# Minimum direct gap and layer spacing for a set of sheets that contain sulfur

Calculations with PBE+D3(BJ) in VASP 6.6.1 have given us the minimum direct gap and layer spacing of 10 sheets that contain sulfur, which are set out in the table below.

<table>
<tr><th>crystal</th><th>form</th><th>minimum direct gap (eV)</th><th>layer spacing (Å)</th></tr>
<tr><td>AgSO3F</td><td>2 layers</td><td>2.18</td><td>5.7073</td></tr>
<tr><td>GeSn2Se4S2</td><td>2 layers</td><td>0.29</td><td>5.8958</td></tr>
<tr><td>WSeS</td><td>turned 180°, Se over a hollow</td><td>1.19</td><td>6.3213</td></tr>
<tr><td>ZrSeS</td><td>turned 180°, Se over S</td><td>1.13</td><td>6.4673</td></tr>
<tr><td>WTeS</td><td>5 layers</td><td>1.48</td><td>6.5010</td></tr>
<tr><td>SnSeS</td><td>parallel, S over Se</td><td>1.06</td><td>6.7367</td></tr>
<tr><td>GaInS2</td><td>parallel, S over S</td><td>1.66</td><td>8.5606</td></tr>
<tr><td>GaInSeS</td><td>parallel, S over Se</td><td>1.39</td><td>8.7062</td></tr>
<tr><td>HfS3</td><td>2 layers</td><td>1.13</td><td>8.8315</td></tr>
<tr><td>AlInS3</td><td>2 layers</td><td>1.77</td><td>8.9460</td></tr>
</table>

The layer spacing ranges from 5.7073 Å for AgSO3F up to 8.9460 Å for AlInS3. Knowing the layer spacing of a crystal in this table tells us little about its minimum direct gap. If we group together the 3 crystals that contain indium, their mean layer spacing comes to 8.7376 Å, while the other crystals average 6.6373 Å.